**Calculated mean nearest-neighbour distance, degree of spin polarisation near the Fermi level and formation energy across crystals of three elements**

The table lists the mean nearest-neighbour distance, degree of spin polarisation near the Fermi level and formation energy of 7 crystals of three elements, which we calculate with PBE in VASP.

| crystal | structure | mean nearest-neighbour distance (Å) | degree of spin polarisation (%) | formation energy (eV/atom) |
|---|---|---|---|---|
| InCo2Sb | P-6m2 | 2.52 | 33.9 | 0.06 |
| AlCo2Ni | I4/mmm | 2.51 | 69.7 | -0.25 |
| TiMnSb2 | P-3m1 | 2.75 | 12.2 | -0.24 |
| TaVTe8 | P422 | 2.84 | 2.0 | -0.21 |
| Al3FeCo4 | P4/mmm | 2.46 | 52.0 | -0.45 |
| CrCd2O4 | I4/mmm | 2.01 | 88.1 | -1.24 |
| CoRuSi2 | P2_1 | 2.34 | 17.0 | -0.58 |

Of all entries, InCo2Sb has the highest formation energy, at 0.06 eV/atom, and CrCd2O4 has the lowest, at -1.24 eV/atom. A higher formation energy tends to go with a larger mean nearest-neighbour distance in this set. One exception involves InCo2Sb and TiMnSb2. The formation energy of InCo2Sb is higher (0.06 eV/atom against -0.24 eV/atom), but its mean nearest-neighbour distance is smaller (2.52 Å against 2.75 Å).